Net spin moments per atom of crystals that contain manganese

The table lists the net spin moments per atom of 12 crystals that contain manganese, calculated with PBE+D3(BJ) in GPAW 26.7.0. The mean atomic mass is not a calculated result. It follows from the formula.

| crystal | mean atomic mass (u) | net moment per atom (μB) |
|---|---|---|
| Mn2CrO6 (Cmce) | 29 | 0.89 |
| MnPbF6 (P4/mmm) | 47 | 0.49 |
| VMn3O8 (R-3m) | 29 | 0.83 |
| TaMnS4 (P-6m2) | 61 | 0.19 |
| MnZnAsCl (Cm) | 58 | 0.00 |
| NbMnW2S8 (P3m1) | 64 | 0.08 |
| MnCl2 (P4_2/nmc) | 42 | 1.67 |
| MnO2 (Pnma) | 29 | 1.00 |
| Mn3CrO8 (R-3m) | 29 | 0.92 |
| MnC2O6 (P2_1/c) | 19 | 0.33 |
| MnO2 (Pnnm) | 29 | 1.00 |
| MnI2 (P4/mmm) | 103 | 1.62 |

Net spin moment per atom ranges from 0.00 μB for MnZnAsCl to 1.67 μB for MnCl2. Mean atomic mass does not follow net spin moment per atom in any clear way across these crystals.